**Calculated formation energy, volume per atom and density for crystals of three elements**

For 19 crystals of three elements we computed the formation energy, volume per atom and density with PET-OMat-S+D3(BJ) in UPET, and the results are collected in the table. The mean atomic mass in the table is not a result of the calculations but follows directly from the formula.

| crystal | structure | formation energy (eV/atom) | volume per atom (Å³) | density (g/cm³) | mean atomic mass (u) |
|---|---|---|---|---|---|
| SrCaH4 | P4/nmm | -0.602 | 14.6 | 2.505 | 21.96 |
| Mo2TeS3 | Cm | -0.820 | 19.2 | 6.002 | 69.28 |
| TiSn2S6 | C2/m | -0.779 | 21.3 | 4.140 | 53.07 |
| SbAsS3 | C2/m | -0.260 | 22.6 | 4.298 | 58.57 |
| Sn4SeS7 | P3m1 | -0.521 | 23.1 | 4.670 | 64.85 |
| Ga4Se3S | R3m | -0.591 | 23.7 | 4.800 | 68.48 |
| Hg4SeS3 | Pm | -0.175 | 25.0 | 8.129 | 122.19 |
| InAgCl4 | C2/m | -1.127 | 25.1 | 4.016 | 60.75 |
| LaLuSe3 | Pnma | -1.975 | 26.6 | 6.883 | 110.16 |
| BiSBr | Pnma | -0.752 | 26.8 | 6.621 | 106.98 |
| Ga3Se3N | P-62m | -0.191 | 27.5 | 3.970 | 65.73 |
| Sb8Te3Se9 | Pm | -0.217 | 27.8 | 6.173 | 103.38 |
| In4As3P | R3m | -0.166 | 27.8 | 5.336 | 89.38 |
| GaAuBr4 | C2/m | -0.688 | 28.8 | 5.641 | 97.72 |
| Sr3PCl3 | Pm-3m | -2.245 | 30.6 | 3.101 | 57.17 |
| LiAlI4 | I4_1md | -1.036 | 36.3 | 4.130 | 90.25 |
| ZnHgI4 | P-4m2 | -0.698 | 37.8 | 5.664 | 128.93 |
| BaSbBr | Fdd2 | -1.083 | 38.2 | 4.918 | 113.00 |
| In2SbI | P6_3mc | -0.134 | 40.0 | 4.959 | 119.58 |

- There is a tendency in the table: a higher mean atomic mass mostly comes with a higher density.
- Compare BaSbBr with Mo2TeS3. Although BaSbBr has a higher mean atomic mass (113.00 u versus 69.28 u), its density is lower (4.918 g/cm³ versus 6.002 g/cm³).
- Although the atoms of BaSbBr are heavier, BaSbBr is the less dense of the two because they take up more room: 38.2 Å³ per atom against 19.2 Å³ for Mo2TeS3.